None of the numbers in this table were measured. They are the density and mean nearest-neighbour distance of 12 crystals that contain antimony, computed with PBEsol in VASP 6.6.1. One column is different in kind: the mean atomic mass is simply worked out from the formula of each crystal.

```
crystal,structure,density (g/cm³),mean atomic mass (u),mean nearest-neighbour distance (Å)
Bi3Sb2Te5,R-3m,8.07,150.85,3.16
BaInSb,I4_1md,5.93,124.64,3.16
CdSb2,P2_1/m,7.20,118.64,2.96
SnSb2Te2Se2,R-3m,6.63,110.77,2.95
Al2GaIn3Sb6,P31m,5.23,99.89,2.70
SbSe2,C2/c,5.61,93.23,2.70
MnCu2Sb,Heusler,8.50,75.95,2.68
BaPd2SbP,P4mm,7.40,100.58,2.68
AlSbP2I2,P2/m,4.94,77.42,2.59
Ga2InSbAsP,Cm,5.27,80.32,2.45
Zn2BiSbN4,I-4m2,8.77,64.69,2.26
TaPb2SbO6,Amm2,8.78,81.31,2.06
```

As a rule of thumb, the mean atomic mass follows the mean nearest-neighbour distance here. A crystal whose mean nearest-neighbour distance is larger mostly has a mean atomic mass that is higher. One exception is MnCu2Sb. Its mean nearest-neighbour distance of 2.68 Å is larger than the 2.06 Å of TaPb2SbO6, but its mean atomic mass, at 75.95 u, is lower than that of TaPb2SbO6, at 81.31 u.